This table covers 12 crystals of three elements. For each crystal it gives the formation energy and Debye temperature. The values come from calculations with SevenNet-l3i5, run in SevenNet.

\begin{tabular}{lrr}
\hline
crystal & formation energy (eV/atom) & elastic Debye temperature (K) \\
\hline
La9Pd5Pt (P1) & -0.730 & 83.47 \\
Eu2TeS (P4/mmm) & -1.822 & 207.30 \\
Zn4Te3S (Pmm2) & -0.530 & 219.18 \\
NaCuAs (P6\_3/mmc) & -0.213 & 244.41 \\
Si2Sn3C (I-4m2) & 0.523 & 260.37 \\
NbVW2 (Cm) & -0.052 & 268.50 \\
AlGaCu (half-Heusler) & -0.168 & 277.39 \\
Co2CuPt (P2/m) & -0.011 & 329.17 \\
TiWN (R3m) & -0.721 & 333.66 \\
TiAl6W (P4/mmm) & -0.320 & 349.69 \\
Al4AsP3 (Amm2) & -0.608 & 453.95 \\
ZrVC2 (P4/mmm) & -0.377 & 739.41 \\
\hline
\end{tabular}

The highest formation energy belongs to Si2Sn3C. The lowest formation energy belongs to Eu2TeS. Sorting these crystals by Debye temperature gives no clear pattern in the formation energy.